Screening point defects in crystals that contain lanthanum by defect formation energy and density of states near the Fermi level

The table below lists the defect formation energy and density of states near the Fermi level of 7 point defects in crystals that contain lanthanum, calculated with PBEsol in CP2K 2026.2.

<table>
<tr><th>crystal</th><th>crystal structure</th><th>defect</th><th>defect formation energy (eV)</th><th>DOS within 0.4 eV of the Fermi level (states/eV per atom)</th></tr>
<tr><td>LaHg2</td><td>P6/mmm</td><td>Hg-on-La antisite, cell of 36 atoms</td><td>-0.142</td><td>0.65</td></tr>
<tr><td>LaPd2Sb2</td><td>P4/nmm</td><td>Sb vacancy (4-fold site), cell of 29 atoms</td><td>1.095</td><td>0.42</td></tr>
<tr><td>La2Al3Si</td><td>P-6m2</td><td>C interstitial, cell of 25 atoms</td><td>1.380</td><td>0.42</td></tr>
<tr><td>LaMg7</td><td>P4/mmm</td><td>Mg vacancy (site 2 of 4), +2% biaxial strain in the (001) plane, cell of 63 atoms</td><td>1.851</td><td>0.50</td></tr>
<tr><td>LaScIr4</td><td>F-43m</td><td>La vacancy, cell of 23 atoms</td><td>3.291</td><td>0.82</td></tr>
<tr><td>LaCu2</td><td>P6/mmm</td><td>La vacancy, cell of 35 atoms</td><td>3.461</td><td>0.62</td></tr>
<tr><td>LaYB4C4</td><td>P4/m</td><td>Y vacancy, cell of 39 atoms</td><td>4.016</td><td>0.14</td></tr>
</table>

Of all the crystals in the table, the La vacancy in LaScIr4 has the highest density of states near the Fermi level (0.82 states/eV per atom) and the Y vacancy in LaYB4C4 has the lowest density of states near the Fermi level (0.14 states/eV per atom). Set against the density of states near the Fermi level, the defect formation energy of these crystals shows no evident trend. We treat the defects as neutral, with energies for atoms exchanged with the pure elements.